The table below lists the shear modulus and band gap of 15 crystals that contain hydrogen, all calculated with PBE in VASP 6.6.1.

```
crystal                    shear modulus (GPa)  band gap (eV)
BaCaRe2H18 (P-3m1)                         8.0          3.558
KNaHI (P4mm)                               4.0          3.483
CsKSnH6O6 (R3)                             6.5          3.406
RbKH2 (R-3m)                               9.6          3.109
Ca2RuH6 (Fm-3m)                           41.1          2.408
NaLiPtH4 (I-4m2)                          10.9          2.180
KPH2 (P2_1/m)                              3.9          2.126
AlGaH6 (Imma)                             29.9          1.139
GaH3 (Fd-3m)                              28.7          0.321
CaH2 (fluorite)                           31.8          0.203
NaZnH3 (cubic perovskite)                 27.0          0.000
CoH (rock salt)                          113.3          0.000
TiNbH4 (P4/mmm)                           55.7          0.000
LiNi3H4 (Pm-3m)                           69.5          0.000
LiNiH2 (P4/mmm)                           64.8          0.000
```

Of all the crystals here, CoH has the highest shear modulus (113.3 GPa) and KPH2 the lowest (3.9 GPa). There is a clear tendency here for a larger band gap to come with a lower shear modulus. Not every crystal fits. Ca2RuH6 has a band gap of 2.408 eV and NaZnH3 one of 0.000 eV, so the band gap of Ca2RuH6 is larger. Yet the shear modulus of Ca2RuH6 is higher: 41.1 GPa against 27.0 GPa. The comparison of BaCaRe2H18 with KPH2 also goes against the trend. The band gap of BaCaRe2H18 is larger (3.558 eV versus 2.126 eV), while its shear modulus (8.0 GPa) is higher than that of KPH2 (3.9 GPa).